Crystals of space group Cm: effective electron mass, band gap, formation energy and mean nearest-neighbour distance

Listed here are 11 crystals of space group Cm and their effective electron mass, band gap, formation energy and mean nearest-neighbour distance, each value calculated by VASP with PBEsol. These results do not tell whether every crystal here can be made, and some exist only on paper.

```
crystal	electron mass (mₑ)	band gap (eV)	formation energy (eV/atom)	mean nearest-neighbour distance (Å)
Mg6BiAs3	0.059	0.38	-0.490	2.68
Al5In3Sb4As2P2	0.119	0.45	-0.188	2.52
Al4GaB3As8	0.145	0.44	-0.073	2.22
YAl3In2N6	0.210	1.51	-0.946	1.96
Si4GeSn2PbO16	0.306	1.53	-2.047	1.84
Lu2AlGaS5O	0.320	0.91	-1.582	2.28
Y2ZrHfO7	0.490	4.36	-3.563	2.01
La3AlO6	0.657	3.01	-3.330	2.08
Ba2SrTi4PbO12	0.685	2.08	-3.026	2.05
Ta2NbPO10	1.006	2.17	-2.612	1.78
Sc2Al3BN6	1.273	2.83	-1.354	1.81
```

- Of all entries, Y2ZrHfO7 has the largest band gap, 4.36 eV, and Mg6BiAs3 the smallest band gap, 0.38 eV.
- On the whole, formation energy runs against band gap: the larger the band gap, the lower the formation energy, with exceptions.
- One exception: the band gap of Sc2Al3BN6 is larger than that of Si4GeSn2PbO16, 2.83 eV against 1.53 eV, yet its formation energy, -1.354 eV/atom, is higher than -2.047 eV/atom.
- The 3 crystals that contain arsenic have a mean band gap of 0.42 eV, the rest 2.30 eV.